**Computed band gaps of crystals that contain oxygen**

The values of band gaps shown here for 6 crystals that contain oxygen come from PW91 calculations carried out in FLEUR MaX-R8.1. The crystal structures were relaxed beforehand with PBE. The mean atomic mass was worked out from the formula of each crystal, not from the calculations.

| crystal | band gap (eV) | mean atomic mass (u) |
|---|---|---|
| Sr2SnPbO6 (P4/mmm) | 0.000 | 60 |
| SrNbO3 (cubic perovskite) | 0.000 | 46 |
| ReWO6 (P4/mmm) | 0.000 | 58 |
| TiO2 (Pbcn) | 2.582 | 27 |
| Sr2ZrTiO6 (Fm-3m) | 2.409 | 41 |
| KLaHfTiO6 (F-43m) | 2.377 | 50 |

On the whole, crystals with a larger band gap have a lower mean atomic mass, though the trend is not strict. This does not hold for KLaHfTiO6 and SrNbO3. The band gap of KLaHfTiO6 is larger (2.377 eV against 0.000 eV), but its mean atomic mass of 50 u is higher than the 46 u of SrNbO3. The 3 crystals that contain titanium have a mean band gap of 2.456 eV, compared with 0.000 eV for the rest.